### Films that contain oxygen: calculated electron affinity and maximum atomic spin moment

This entry collects electron affinity and maximum atomic spin moment for 6 films that contain oxygen. The values come from r2SCAN calculations carried out in VASP 6.6.1.

<table>
<tr><th>crystal</th><th>crystal structure</th><th>film</th><th>electron affinity (eV)</th><th>max. spin moment of an atom (μB)</th></tr>
<tr><td>TaCrO4(110)</td><td>I4_1md</td><td>4.6 Å</td><td>4.9</td><td>2.830</td></tr>
<tr><td>NbCrO4(100)</td><td>I-4m2</td><td>3.9 Å</td><td>4.2</td><td>2.823</td></tr>
<tr><td>NbVO4(100)</td><td>P-42_1m</td><td>9.4 Å</td><td>5.1</td><td>1.849</td></tr>
<tr><td>KMgNiIO6(11-20)</td><td>P312</td><td>5.2 Å</td><td>5.7</td><td>1.041</td></tr>
<tr><td>NbNiO4(001)</td><td>P2/c</td><td>7.5 Å</td><td>6.9</td><td>0.938</td></tr>
<tr><td>Zn2CuAs2O8(001)</td><td>P-1</td><td>18.8 Å</td><td>6.1</td><td>0.671</td></tr>
</table>

The electron affinity is largest for NbNiO4(001), at 6.9 eV, and smallest for NbCrO4(100), at 4.2 eV. Crystals with a larger maximum atomic spin moment generally have a smaller electron affinity, though not without exception. TaCrO4(110) and NbCrO4(100) run against this trend. The maximum atomic spin moment of TaCrO4(110) is larger (2.830 μB versus 2.823 μB), while its electron affinity is larger (4.9 eV versus 4.2 eV).